**Table of Young's modulus, longitudinal speed of sound, bulk modulus and minimum direct gap for crystals that contain oxygen**

Using VASP 6.6.1 and PBEsol, we calculated the Young's modulus, longitudinal speed of sound, bulk modulus and minimum direct gap of 19 crystals that contain oxygen, and the table that follows lists them for each crystal.

```
crystal                    Young's modulus (GPa)  longitudinal speed of sound (km/s)  bulk modulus (GPa)  minimum direct gap (eV)
Si2GeSnO8 (Immm)                          354.38                               8.826                 248                     2.45
MgZrB2O6 (R-3)                            196.94                               7.944                 145                     4.38
ZrGeO4 (P-42_1m)                          275.00                               7.891                 212                     2.52
NaTaO3 (cubic perovskite)                 294.62                               7.311                 208                     2.97
LiScO2 (Pnma)                             118.28                               7.251                  98                     4.28
GeSnO4 (Pmmm)                             253.80                               7.183                 204                     0.70
ZrO2 (P4_2/nmc)                           203.36                               6.906                 191                     4.09
AlGaCu2O4 (Pnnm)                          187.53                               6.860                 175                     1.50
SiSn2PbO8 (Cmmm)                          233.83                               6.562                 193                     0.18
NaTaO3 (P4/mbm)                           273.11                               6.522                 145                     2.64
LuMgNO (P4/mmm)                           310.28                               6.494                 167                     0.73
MgGeO3 (R-3c)                             140.47                               6.354                 106                     2.51
Zn2AgBO4 (I-42m)                          124.23                               5.963                 163                     1.24
YTaO4 (I4_1/amd)                          115.68                               5.508                 137                     4.36
La2O3 (P-3m1)                             118.31                               5.190                 124                     3.87
LuTaO4 (Pc)                               183.16                               5.132                 161                     3.53
ZnWO4 (F-43m)                              30.81                               4.937                  67                     5.08
LiAsO3 (R-3c)                              63.53                               4.491                  46                     2.38
BaSrW2O8 (I-4)                             73.95                               4.037                  67                     4.44
```

The longitudinal speed of sound is highest for Si2GeSnO8, at 8.826 km/s, and lowest for BaSrW2O8, at 4.037 km/s. On the whole, the Young's modulus rises along with the longitudinal speed of sound: where the longitudinal speed of sound is higher, the Young's modulus is usually higher too. Not every pair follows the trend. Compare MgZrB2O6 and LuMgNO: the longitudinal speed of sound is 7.944 km/s for MgZrB2O6 and 6.494 km/s for LuMgNO, while the Young's modulus is 196.94 GPa and 310.28 GPa, so here the Young's modulus is lower for the crystal whose longitudinal speed of sound is higher. Averaged over the 4 crystals that contain germanium, the longitudinal speed of sound comes to 7.564 km/s, compared with 6.074 km/s for the rest of the table.